### Minimum direct gap and ionisation energy for films with (010) faces that contain selenium

For 9 films with (010) faces that contain selenium I ran LDA calculations in CP2K 2026.2. The table shows the resulting minimum direct gap and ionisation energy. The crystal structures come from a prior PBE relaxation.

```
crystal           crystal structure    film  minimum direct gap (eV)  ionisation energy (eV)
Zn4TeSeS2(010)                   Cm   4.0 Å                      2.6                    5.95
Cd3TeSeS(010)                    Cm   4.4 Å                      2.0                    5.91
Cd5Te3Se2(010)                   Cm   4.6 Å                      2.0                    5.76
BiSb3Te4Se2(010)                 Cm   4.2 Å                      1.6                    5.26
ZnCd3Se2S2(010)                  Cm   6.3 Å                      1.6                    5.90
Cs2Rb2Se3S3(010)                 Cm   8.0 Å                      1.1                    4.34
CdSn2Te2Se(010)              P2_1/m   8.8 Å                      1.0                    5.00
GaCuSeS(010)                     Cc  11.7 Å                      0.9                    5.34
Ge5Te3SeS(010)                   Cm   6.2 Å                      0.8                    5.18
```

The ionisation energy ranges from 4.34 eV for Cs2Rb2Se3S3(010) up to 5.95 eV for Zn4TeSeS2(010). I see a tendency for a larger minimum direct gap to come with a higher ionisation energy, with a few entries that don't follow it. It doesn't hold for every pair. For Cs2Rb2Se3S3(010) I get a minimum direct gap of 1.1 eV and an ionisation energy of 4.34 eV, for GaCuSeS(010) a minimum direct gap of 0.9 eV and an ionisation energy of 5.34 eV, so Cs2Rb2Se3S3(010) has the larger minimum direct gap but its ionisation energy is lower.